### Band gaps of crystals that contain phosphorus

This table gives band gaps for 9 crystals that contain phosphorus. The values are not measured. They were calculated with PBEsol0, using VASP. Before these calculations, the structures had been relaxed with r2SCAN, which is a different method. The mean atomic mass follows from the chemical formula alone, so it is not a calculated result.

```
crystal            mean atomic mass (u)  band gap (eV)
CsP2H5O8 (P-1)                     20.5           8.30
Ga3In3As5P (Pmm2)                  79.9           1.51
CdSnP2 (P-4m2)                     73.3           1.22
Ta2AsPO10 (C2)                     44.8           5.93
Al3GaInP5 (R3m)                    42.0           2.42
Sc2In2P3F3 (C2)                    46.9           1.77
Ga3AsP2 (Imm2)                     57.7           2.69
B2AsP (Cm)                         31.9           2.34
In3AsP2 (Imm2)                     80.2           1.52
```

In general, the band gap is smaller where the mean atomic mass is higher, although there are exceptions. Ta2AsPO10 and B2AsP do not follow this tendency. Ta2AsPO10 has the higher mean atomic mass (44.8 u against 31.9 u), but its band gap is larger (5.93 eV against 2.34 eV). Split the table in two groups. The 4 crystals that contain indium have a mean band gap of 1.80 eV, and all others have a mean of 4.10 eV.